Below, ionisation energy, minimum direct gap and electron affinity for 10 films with (001) faces. All of it was calculated in GPAW 26.7.0 at the HSE06@PBE level. The atoms sit where a prior PBEsol relaxation put them.

```
crystal	crystal structure	film	ionisation energy (eV)	minimum direct gap (eV)	electron affinity (eV)
RuSe2(001)	Pa-3	5.9 Å	5.4	1.203	4.19
Si(001)	diamond	10.9 Å, H-capped	5.4	1.818	3.54
ZrS2(001)	P2_1/c	15.6 Å	5.9	2.094	4.00
CsSbO2(001)	C2/c	9.4 Å	5.1	3.493	1.65
CaSe(001)	rock salt	5.9 Å	5.5	3.575	1.91
NaBr(001)	rock salt	8.9 Å	7.2	5.404	1.80
ZrO2(001)	rutile	6.5 Å	7.7	6.005	1.78
K4NaCl5(001)	I4/m	6.1 Å	7.3	6.206	1.09
KF(001)	rock salt	5.3 Å	7.8	7.060	0.71
NaF(001)	rock salt	9.3 Å	8.6	7.727	0.91
```

Minimum direct gap and electron affinity roughly move against each other: where the minimum direct gap is larger, the electron affinity is mostly smaller. Compare NaBr(001) and CsSbO2(001). The minimum direct gap of NaBr(001) is larger (5.404 eV against 3.493 eV), but its electron affinity is larger (1.80 eV against 1.65 eV).